Each row holds one of 15 crystals of four elements. The columns give Debye temperature and elastic constant C44. The values come from calculations with r2SCAN in VASP.

```
crystal              elastic Debye temperature (K)  C44 (GPa)
CsKMgSe2 (P-4m2)                               163        6.6
Cd2HgTeS2 (P3m1)                               171       12.4
KSnPBr2 (P-6m2)                                195       13.7
AlHgSbSe (R3m)                                 212       21.3
GaIn2Sb2P (I-4m2)                              252       38.0
GaCdAsSe (R3m)                                 258       24.3
Sr6BiPN2 (Fm-3m)                               320       38.4
Al4GaSb2As3 (I-4m2)                            345       50.1
Ba2AgSbO6 (I4/m)                               346       26.9
Ca6SiBiN2 (Fm-3m)                              413       47.3
KLaSn2O6 (P4/mmm)                              540       85.0
Ba2ZrTiO6 (P4/mmm)                             581      107.1
SiGeSn2O8 (I-4m2)                              584       78.1
CaTaNO2 (P4/mmm)                               608      106.5
AlB2PN2 (P3m1)                                1035      140.6
```

The Debye temperature ranges from 163 K for CsKMgSe2 to 1035 K for AlB2PN2. In most pairs of crystals, the one with the higher elastic constant C44 also has the higher Debye temperature. The tendency fails for Sr6BiPN2 and Ba2AgSbO6. The elastic constant C44 is 38.4 GPa for Sr6BiPN2 and 26.9 GPa for Ba2AgSbO6. The Debye temperature is 320 K for Sr6BiPN2 and 346 K for Ba2AgSbO6, so that of Sr6BiPN2 is lower. The mean Debye temperature is 594 K for crystals that contain nitrogen. There are 4 of them. The remaining crystals average 332 K.